I used Quantum ESPRESSO 7.5 with LDA to calculate the maximum gap near the Fermi level and distance to the site's neighbours of 9 point defects in crystals that contain zirconium. The table collects the results.

| crystal | crystal structure | defect | max. gap near the Fermi level (eV) | mean distance to neighbours (Å) |
|---|---|---|---|---|
| ZrSnO4 | Cmmm | Al-doped, cell of 24 atoms | 2.37 | 1.9455 |
| Zr2SiGeO8 | I-4 | La-doped, cell of 24 atoms | 3.97 | 2.3964 |
| ZrTi3O8 | Pm | 12.5% F | 3.36 | 1.9165 |
| ZrHf3O8 | Pmm2 | V-doped, cell of 24 atoms | 2.34 | 2.2116 |
| ZrTiPb2S2O4 | I4mm | Br-doped, cell of 30 atoms | 1.32 | 2.6435 |
| ZrO2 | P2_1/c | Y-doped, cell of 24 atoms | 3.79 | 2.2471 |
| BaZrO3 | cubic perovskite | 14.3% Nb | 2.97 | 2.0069 |
| ZrGeO4 | I-4m2 | Ta-doped, cell of 30 atoms | 2.94 | 1.9739 |
| ZrSiO4 | I4_1/amd | 25% Sc | 4.77 | 2.1955 |

There is no clear tendency linking the maximum gap near the Fermi level with the distance to the site's neighbours among these crystals. The distance to the site's neighbours of Br-doped ZrTiPb2S2O4, 2.6435 Å, is the largest in the table, and that of ZrTi3O8 with 12.5% F, 1.9165 Å, is the smallest.